In this section we turn to 6 crystals that contain nickel, whose net spin moments per atom were calculated with PBEsol using SIESTA 5.4.2 and are set out in the table below. It should be said that the structures were not relaxed in these calculations but had been relaxed beforehand with PBE. The mean atomic mass is listed alongside the calculated values, although it follows simply from the composition given by the formula.

```
crystal,net moment per atom (μB),mean atomic mass (u)
La4NiPdO8 (C2/m),0.1,60.62
FeNiPt (I4mm),1.3,103.21
CoNiPdRu (Pmmm),1.0,81.28
Fe2CoNi2Pd2Pt (Pmmm),1.3,86.99
Ba2VNiO6 (P4/mmm),0.2,48.03
ZnNiO2 (R-3m),0.5,39.02
```

The mean atomic mass and the net spin moment per atom tend to go together: where the mean atomic mass is higher, the net spin moment per atom is mostly larger as well. The tendency does not hold everywhere. Compared with ZnNiO2, La4NiPdO8 has the higher mean atomic mass (60.62 u against 39.02 u) but a net spin moment per atom that is smaller, 0.1 μB against 0.5 μB. Averaged over the 3 crystals that contain oxygen, the net spin moment per atom comes to 0.3 μB, compared with 1.2 μB for the remainder.